## Computed lattice parameter c and lattice parameter b of crystals of space group Pnnm

The table below lists the lattice parameter c and lattice parameter b of 10 crystals of space group Pnnm. I calculated all values with r2SCAN+SOC in the unnamed code.

| crystal | c (Å) | b (Å) |
|---|---|---|
| FeS2 | 3.38 | 5.4009 |
| NiSe2 | 3.65 | 6.0091 |
| PdSe2 | 3.95 | 6.1849 |
| FeSe2 | 3.58 | 5.7599 |
| Ti2CN | 2.98 | 5.1660 |
| W2C | 3.02 | 5.2707 |
| Zr2CN | 3.23 | 5.5961 |
| FeTe2 | 3.88 | 6.2492 |
| PtSe2 | 3.85 | 5.9246 |
| Hf2CN | 3.19 | 5.5100 |

I find the largest lattice parameter b for FeTe2, 6.2492 Å, and the smallest for Ti2CN, 5.1660 Å. Crystals with a larger lattice parameter c mostly have a larger lattice parameter b as well. Compare FeS2 with Zr2CN. Although FeS2 has the larger lattice parameter c, 3.38 Å against 3.23 Å, its lattice parameter b of 5.4009 Å is smaller than that of Zr2CN, 5.5961 Å. The series Ti2CN 5.1660 Å, Zr2CN 5.5961 Å, Hf2CN 5.5100 Å differs in a single element, taken from successive rows of one group, yet the lattice parameter b does not move steadily one way.